This table collects calculated shear modulus and elastic constant C12 for 12 crystals that contain mercury. The calculations used SevenNet-l3i5 and were carried out in SevenNet 0.13.0.

| crystal | shear modulus (GPa) | C12 (GPa) |
|---|---|---|
| CoHgAsBr (P3m1) | 7 | 21.85 |
| CdHgTeS (P3m1) | 10 | 33.03 |
| Mn2HgTe2Se (P3m1) | 11 | 35.51 |
| Hg5Te4S (R3m) | 12 | 26.68 |
| MgHg4Te4Se (I-4) | 12 | 27.32 |
| Hg3SeS2 (P3m1) | 13 | 40.24 |
| MgCd2Hg3Se6 (P3m1) | 14 | 35.01 |
| Hg4Te2SeS (P4/mmm) | 14 | 39.41 |
| MgHgS2 (P-4m2) | 15 | 29.54 |
| HgBiO2 (P6_3/mmc) | 18 | 54.23 |
| Mn2Ni4HgSi (R-3m) | 24 | 86.14 |
| Ta6HgSn (Pm-3) | 35 | 133.20 |

The largest and smallest values of elastic constant C12 are found for Ta6HgSn (133.20 GPa) and CoHgAsBr (21.85 GPa) respectively. The shear modulus mostly increases along with the elastic constant C12, with some exceptions. Compare Mn2HgTe2Se and MgHgS2: the elastic constant C12 is 35.51 GPa for Mn2HgTe2Se and 29.54 GPa for MgHgS2, so Mn2HgTe2Se has the higher elastic constant C12. Its shear modulus is nevertheless lower, at 11 GPa against 15 GPa.

Not every crystal here is known to be makeable. Some exist only on paper, and calculations of this kind do not settle the question.